# The band gap and ionisation energy of films with (110) faces

Using GPAW 26.7.0 with HSE06@PBE, the band gap and ionisation energy were calculated for each of 8 films with (110) faces, and the table records the results. The structures used here had first been relaxed with a different method, PBEsol.

| crystal | crystal structure | film | band gap (eV) | ionisation energy (eV) |
|---|---|---|---|---|
| ZrSiO4(110) | – | 9 Å, O at the surface | 6.40 | 9.1 |
| Al5Ga2N7(110) | – | 11 Å, Ga at the surface | 3.74 | 6.9 |
| Cd2SeS(110) | – | 9 Å, S at the surface | 2.19 | 6.4 |
| CsBr(110) | CsCl type | 9.0 Å | 4.95 | 6.0 |
| MgS(110) | rock salt | 5.5 Å | 1.77 | 5.4 |
| GaAs(110) | zinc blende | 16.1 Å | 1.48 | 5.2 |
| In5Sb3P2(110) | – | 12 Å, P at the surface | 0.72 | 5.0 |
| SrTe(110) | rock salt | 11.7 Å | 2.17 | 4.5 |

- In this set, the ionisation energy ranged from 4.5 eV for SrTe(110) to 9.1 eV for ZrSiO4(110).
- As a rule, though not without exceptions, the crystals with the higher ionisation energy were also those with the larger band gap.
- For GaAs(110) compared with SrTe(110), the tendency was reversed. The ionisation energy was 5.2 eV against 4.5 eV, while the band gap was 1.48 eV against 2.17 eV, so GaAs(110) had the higher ionisation energy and still the smaller band gap.